Here we compare maximum atomic orbital moments for 10 crystals that contain silicon. The values come from calculations with PBEsol+SOC, run in VASP 6.6.1. The geometry was not relaxed here. That step used PBEsol beforehand. Mean atomic mass needs no calculation. The formula alone gives it.

<table>
<tr><th>crystal</th><th>mean atomic mass (u)</th><th>max. orbital moment of an atom (μB)</th></tr>
<tr><td>CeSi (Pnma)</td><td>84.10</td><td>0.304</td></tr>
<tr><td>Co2ReSi (Heusler)</td><td>83.04</td><td>0.089</td></tr>
<tr><td>Fe2Ni2Pd5Si (P4/mmm)</td><td>78.93</td><td>0.087</td></tr>
<tr><td>ZnFe2Co4Si (P4/mmm)</td><td>55.11</td><td>0.050</td></tr>
<tr><td>MnCo2Si (Heusler)</td><td>50.22</td><td>0.027</td></tr>
<tr><td>Fe6SiGeB (P-6)</td><td>49.62</td><td>0.051</td></tr>
<tr><td>Mn3Si (Pm-3n)</td><td>48.22</td><td>0.009</td></tr>
<tr><td>FeCo3Si2 (C2/m)</td><td>48.14</td><td>0.061</td></tr>
<tr><td>MnNiSi (P6_3/mmc)</td><td>47.24</td><td>0.011</td></tr>
<tr><td>Fe2Si (P-3m1)</td><td>46.59</td><td>0.044</td></tr>
</table>

- In most cases, the maximum atomic orbital moment is larger when the mean atomic mass is higher. This is a tendency, not a law.
- Not every crystal fits. MnCo2Si has a higher mean atomic mass than FeCo3Si2 (50.22 u against 48.14 u), but a smaller maximum atomic orbital moment (0.027 μB against 0.061 μB).
- Split the table in two. The 3 crystals that contain manganese average 0.016 μB in maximum atomic orbital moment, the others 0.098 μB.